Ran 6 aluminium-doped crystals that contain antimony in the unnamed code with PBE. The table lists the resulting distance to the site's neighbours and change in volume per atom.

| crystal | crystal structure | defect | mean distance to neighbours (Å) | change in volume (%) |
|---|---|---|---|---|
| Ga5In3Sb8 | Pm | Al-doped, cell of 32 atoms | 2.7448 | 0.00 |
| CaZn2Sb2 | P-3m1 | Al-doped, cell of 30 atoms | 2.7240 | 0.42 |
| InFe2Co4Sb | R-3m | Al-doped, cell of 32 atoms | 2.6839 | -1.62 |
| Ga3InSb2As2 | P3m1 | Al-doped, +1.6% biaxial strain in the (0001) plane, cell of 32 atoms | 2.6272 | -0.05 |
| Ga2SbAs | P-4m2 | Al-doped, cell of 32 atoms | 2.5907 | -0.01 |
| ZnSb2O4 | P4_2/mbc | Al-doped, cell of 28 atoms | 1.9456 | -5.77 |

For distance to the site's neighbours, Al-doped Ga5In3Sb8 is at the top with 2.7448 Å and Al-doped ZnSb2O4 at the bottom with 1.9456 Å. Where the change in volume per atom is larger, the distance to the site's neighbours is mostly larger as well.

Al-doped Ga2SbAs is an exception with respect to Al-doped InFe2Co4Sb. Its change in volume per atom is larger (-0.01 % against -1.62 %), but its distance to the site's neighbours is smaller (2.5907 Å against 2.6839 Å). Average distance to the site's neighbours: 2.6853 Å over the 3 crystals that contain indium, 2.4201 Å over all others.